We ran SevenNet-l3i5 calculations in SevenNet for 11 crystals of two elements. The table shows the resulting density, mean nearest-neighbour distance and formation energy. Note the difference: the mean atomic mass is not computed. It is fixed by the formula.

| crystal | structure | mean atomic mass (u) | density (g/cm³) | mean nearest-neighbour distance (Å) | formation energy (eV/atom) |
|---|---|---|---|---|---|
| GeSe2 | Fdd2 | 76.9 | 3.743 | 2.40 | -0.278 |
| FeCo | CsCl type | 57.4 | 8.300 | 2.46 | -0.041 |
| MnFe7 | Cmmm | 55.7 | 8.185 | 2.44 | -0.029 |
| Ta3N5 | Cmcm | 76.6 | 9.753 | 2.01 | -1.095 |
| V2N | I4_1/amd | 38.6 | 6.114 | 1.98 | -0.920 |
| CrTe | NiAs type | 89.8 | 6.396 | 2.86 | -0.093 |
| ScHf5 | P-62m | 156.2 | 11.426 | 3.15 | -0.028 |
| Ni4Mo | I4/m | 66.1 | 9.404 | 2.54 | -0.116 |
| PtGe | Pnma | 133.9 | 13.120 | 2.52 | -0.489 |
| HgTe | P3_121 | 164.1 | 8.206 | 2.77 | -0.117 |
| Fe2Pd | P6_3/mmc | 72.7 | 8.872 | 2.51 | 0.056 |

Of all crystals in the table, ScHf5 has the largest mean nearest-neighbour distance (3.15 Å). V2N has the smallest mean nearest-neighbour distance (1.98 Å). Compare the mean atomic mass and mean nearest-neighbour distance columns. Mostly, where the mean atomic mass is higher, the mean nearest-neighbour distance is larger too. Compare GeSe2 (mean atomic mass 76.9 u, mean nearest-neighbour distance 2.40 Å) with Ni4Mo (mean atomic mass 66.1 u, mean nearest-neighbour distance 2.54 Å). GeSe2 has the higher mean atomic mass, yet the smaller mean nearest-neighbour distance.